# Calculated ionisation energy and band gap for films with (110) faces

The table lists ionisation energy and band gap for 9 films with (110) faces. All values were calculated with PBE in CP2K 2026.2. All crystal structures had been relaxed with LDA before these calculations.

| crystal | crystal structure | film | ionisation energy (eV) | band gap (eV) |
|---|---|---|---|---|
| Ge(110) | Ia-3 | 7.3 Å, H-capped | 4.46 | 0.63 |
| InSb(110) | – | 9 Å, Sb at the surface | 4.51 | 0.75 |
| ZnSe(110) | zinc blende | 11.8 Å | 5.55 | 1.88 |
| TiO2(110) | P4_2/mnm | 6.4 Å | 7.46 | 2.47 |
| GaCuSe2(110) | I-42d | 3.9 Å | 5.50 | 1.93 |
| IrSbS(110) | Pmn2_1 | 12.1 Å | 4.98 | 0.37 |
| ZrO2(110) | I4_1/amd | 7.0 Å | 5.77 | 3.39 |
| ZrSiO4(110) | I4_1/amd | 4.6 Å | 7.78 | 4.04 |
| AgGaS2(110) | I-42d | 4.0 Å | 6.20 | 2.59 |

Band gap and ionisation energy go together, as a rule. A larger band gap mostly comes with a higher ionisation energy. ZrO2(110) and TiO2(110) go against this. ZrO2(110) has the larger band gap (3.39 eV against 2.47 eV) but the lower ionisation energy (5.77 eV against 7.46 eV). The largest band gap belongs to ZrSiO4(110) (4.04 eV), and the smallest band gap to IrSbS(110) (0.37 eV).